### Crystals that contain aluminium: mean nearest-neighbour distance, formation energy and estimated Vickers hardness

Below are 13 crystals that contain aluminium with their mean nearest-neighbour distance, formation energy and estimated Vickers hardness, calculated with SevenNet-l3i5 using SevenNet.

```
crystal             mean nearest-neighbour distance (Å)  formation energy (eV/atom)  estimated Vickers hardness (GPa)
Al2GaInSb4 (R3m)                                 2.7102                       -0.14                               2.4
AlGa2In5Sb5P3 (Pm)                               2.5991                       -0.17                               2.9
AlIn5Sb2As4 (C222)                               2.6465                       -0.23                               2.8
AlGaIn4As5P (Cm)                                 2.5587                       -0.30                               3.9
AlIn3As3P (Amm2)                                 2.5391                       -0.30                               4.1
AlInAs2 (P-4m2)                                  2.5474                       -0.36                               3.9
Al5Sb2As2P (Imm2)                                2.4973                       -0.36                               4.0
Al4SbAsP2 (Pmm2)                                 2.4514                       -0.45                               4.8
AlGaInN3 (P2_1)                                  1.9606                       -0.62                              12.1
AlGa5N6 (Cm)                                     1.9452                       -0.66                              14.7
AlBN2 (R3m)                                      1.6594                       -0.96                              14.9
Al4GaInN6 (Cm)                                   1.9249                       -0.99                              14.2
GaAl3N4 (P-43m)                                  1.9125                       -1.20                              16.1
```

By estimated Vickers hardness, GaAl3N4 comes out on top with 16.1 GPa and Al2GaInSb4 at the bottom with 2.4 GPa. Ordering the crystals by rising mean nearest-neighbour distance puts them roughly in order of falling estimated Vickers hardness. AlIn3As3P and Al5Sb2As2P are an exception. AlIn3As3P has a larger mean nearest-neighbour distance than Al5Sb2As2P (2.5391 Å and 2.4973 Å), but a higher estimated Vickers hardness (4.1 GPa and 4.0 GPa).